Calculations with PBEsol in the unnamed code gave the minimum direct gap and surface energy of the 7 films with (110) faces shown below.

```
crystal       crystal structure    film  minimum direct gap (eV)  surface energy (J/m²)
HfSiO4(110)            I4_1/amd   9.3 Å                     4.48                   1.36
CdTe(110)           zinc blende  16.1 Å                     1.14                   0.27
GaN(110)            zinc blende   8.1 Å                     1.66                   1.95
ScAlN2(110)              P4/mmm  15.0 Å                     1.07                   1.14
LaNbO4(110)                C2/c   4.9 Å                     4.24                   0.91
Ca3CdO4(110)             P4/mmm   4.8 Å                     2.19                   0.69
GaP(110)            zinc blende   5.8 Å                     0.78                   0.94
```

- No clear relation between surface energy and minimum direct gap is apparent in this table.
- Averaged over the 3 crystals that contain oxygen, the minimum direct gap is 3.64 eV. The remaining crystals average 1.16 eV.
- HfSiO4(110) shows the largest minimum direct gap of the set, 4.48 eV, and GaP(110) the smallest, 0.78 eV.